Longitudinal speed of sound and shear modulus for a set of crystals of space group I-4

We calculate the longitudinal speed of sound and shear modulus of 11 crystals of space group I-4. We use r2SCAN and run the calculations in the unnamed plane-wave code. The table below shows the results. The formula fixes the mean atomic mass. The calculations do not produce it.

```
crystal      longitudinal speed of sound (km/s)  shear modulus (GPa)  mean atomic mass (u)
SiGe5N8                                    8.34               119.32                  35.9
ZrHfTiGeO8                                 6.65                56.45                  43.2
Ga2CdS4                                    4.34                23.23                  54.3
AuPS4                                      3.19                13.09                  59.4
ZnAlGaSiAs4                                5.49                47.25                  61.2
ZnAl2Se4                                   4.37                27.47                  62.2
WMoPb2O8                                   3.83                26.48                  68.5
CaMgGaAgSe4                                3.81                10.58                  69.7
ZnAg2SiSe4                                 3.84                16.00                  78.1
Cd2SiGeAs4                                 4.53                32.76                  78.2
GaInAg2Se4                                 3.64                15.31                  89.5
```

AuPS4 shows the lowest longitudinal speed of sound, 3.19 km/s. SiGe5N8 shows the highest, 8.34 km/s. The table shows a trend. The shear modulus is usually higher in crystals whose longitudinal speed of sound is higher. An exception is Ga2CdS4 against WMoPb2O8: Ga2CdS4 has the higher longitudinal speed of sound of the two (4.34 km/s against 3.83 km/s), yet its shear modulus of 23.23 GPa is lower than that of WMoPb2O8 (26.48 GPa). The mean longitudinal speed of sound is 6.51 km/s for the 3 crystals that contain germanium and 4.06 km/s for all others. Not every crystal here is known to be makeable. These calculations do not settle that, and some crystals exist only on paper.